The outward shift of the neighbours and maximum shift of a host atom of point defects in crystals that contain oxygen

Using MACE-MPA-0 in MACE, I worked out the outward shift of the neighbours and maximum shift of a host atom for 14 point defects in crystals that contain oxygen, and these calculated values make up the table below.

```
crystal,crystal structure,defect,mean outward shift of neighbours (Å),max. shift of a host atom (Å)
Si2P2O,Cmc2_1,"P vacancy, cell of 29 atoms",-0.5,0.56
Ti3NbO8,Pmm2,"O vacancy (site 2 of 6), cell of 23 atoms",-0.2,0.35
Zn5CdO6,P3m1,"O vacancy (site 6 of 6), cell of 35 atoms",-0.2,0.35
ZnAl2O4,spinel,"Al-on-Zn antisite, cell of 28 atoms",-0.1,0.14
ZnCdO2,P4/mmm,"Zn-on-Cd antisite, cell of 32 atoms",-0.1,0.12
Mg3CdO4,Pm,"O vacancy (site 3 of 4), cell of 31 atoms",0.0,0.55
Ba2ZrSnO6,P4/mmm,"O vacancy (next to 2 Sn), cell of 29 atoms",0.0,0.29
GaBiO3,R3c,"O vacancy, cell of 29 atoms",0.0,0.58
Sr2HfTiO6,I4/m,"Hf vacancy, cell of 39 atoms",0.1,0.19
AlGaO3,R3c,"Ga vacancy, cell of 39 atoms",0.1,0.18
K2TaNbO6,P4/mmm,"O vacancy (next to 2 Ta), cell of 29 atoms",0.2,0.16
Ba2CuO3,Immm,"Ba vacancy, cell of 29 atoms",0.2,0.23
LiCrSi2O6,C2/c,"Si vacancy, cell of 39 atoms",0.2,1.85
MnHO2,P2_1/c,"O vacancy (3-fold site), cell of 31 atoms",0.5,0.55
```

No clear trend links the outward shift of the neighbours to the maximum shift of a host atom in this set of results. The maximum shift of a host atom is largest for the Si vacancy in LiCrSi2O6, at 1.85 Å, and smallest for the Zn-on-Cd antisite in ZnCdO2, at 0.12 Å. The P vacancy in Si2P2O and the O vacancy in Mg3CdO4 have almost the same maximum shift of a host atom (0.56 Å and 0.55 Å), but their outward shift of the neighbours differs clearly, at -0.5 Å and 0.0 Å.